## Calculated minimum direct gap and volume per atom of crystals that contain cadmium

Listed below are the minimum direct gap and volume per atom of 11 crystals that contain cadmium, as calculated with PBEsol in VASP 6.6.1. Unlike the other columns, the mean atomic mass was not calculated but taken from the formula.

```
crystal     structure  minimum direct gap (eV)  mean atomic mass (u)  volume per atom (Å³)
GaCd2AgTe4      I-42m                     0.44                114.10                  32.0
Cd4Hg2SeS5       P3m1                     0.17                 90.84                  25.6
CdBr2        fluorite                     1.23                 90.74                  27.0
Cd4TeSeS2       P-4m2                     0.38                 90.04                  27.8
Cd3TeS2        Cmc2_1                     0.92                 88.16                  27.6
Cd4SeS3          Pmm2                     0.79                 78.10                  25.6
Zn3CdSe4        P-4m2                     0.94                 78.05                  23.8
CdS               R3m                     1.04                 72.23                  24.8
CdS              P3m1                     1.02                 72.23                  24.8
ZnCdW2O8           P2                     2.94                 56.12                  11.8
BeCd2S3          P3m1                     1.50                 55.00                  21.1
```

Sorting by minimum direct gap brings out a trend: the mean atomic mass is mostly lower where the minimum direct gap is larger, even if not in every case. Not every pair follows this. CdBr2 has a larger minimum direct gap than Cd4SeS3, 1.23 eV against 0.79 eV, yet its mean atomic mass is higher: 90.74 u against 78.10 u. Whether every crystal listed here can actually be made is not something these calculations show, and some are known only on paper.